**Calculated volumes per atom, crystals of four elements**

Calculations with PBE in VASP gave the volumes per atom of 6 crystals of four elements, which are listed in the table. Mean atomic masses were taken from the formulas, not from the calculations.

| crystal | mean atomic mass (u) | volume per atom (Å³) |
|---|---|---|
| LiFePO4 (R-3) | 22.5 | 11.7 |
| Si5Ge3SnC3 (P3m1) | 42.8 | 16.7 |
| MnCo21MoB6 (F-43m) | 50.1 | 9.8 |
| RbIn2MoF6 (Fm-3m) | 52.5 | 20.8 |
| NbAg2BiO6 (R-3) | 61.4 | 13.3 |
| Zr2HfTa3N6 (Pmm2) | 82.3 | 11.4 |

The volume per atom was largest for RbIn2MoF6 and smallest for MnCo21MoB6, with values of 20.8 Å³ and 9.8 Å³. No clear connection between the volume per atom and the mean atomic mass appeared in these data.